Crystals of space group R-3m: minimum direct gaps

For 14 crystals of space group R-3m I ran LDA calculations in Quantum ESPRESSO. The table shows the resulting minimum direct gaps. All geometries had been relaxed with PBEsol before I ran these calculations. I didn't compute the mean atomic mass. It is simply worked out from the formula.

| crystal | mean atomic mass (u) | minimum direct gap (eV) |
|---|---|---|
| MgPbSe2 | 97.36 | 0.770 |
| InTlS2 | 95.83 | 0.928 |
| RbLaO2 | 64.09 | 3.279 |
| Ca2IN | 55.27 | 2.325 |
| GaInN2 | 53.14 | 0.478 |
| InCuO2 | 52.59 | 0.720 |
| Ca6As3P | 49.62 | 0.848 |
| YSc2In2N5 | 47.85 | 1.727 |
| YSc2Ga2N5 | 38.83 | 1.480 |
| ScGaN2 | 35.67 | 2.788 |
| K4BeP2 | 32.48 | 1.085 |
| YSc2Al2N5 | 30.28 | 1.302 |
| NaCoO2 | 28.48 | 0.952 |
| Li4NCl | 12.87 | 1.926 |

As far as I can tell, the mean atomic mass doesn't follow the minimum direct gap here, in either direction. If you follow one element down its group, YSc2Al2N5 1.302 eV, YSc2Ga2N5 1.480 eV, YSc2In2N5 1.727 eV, the minimum direct gap goes up at each step.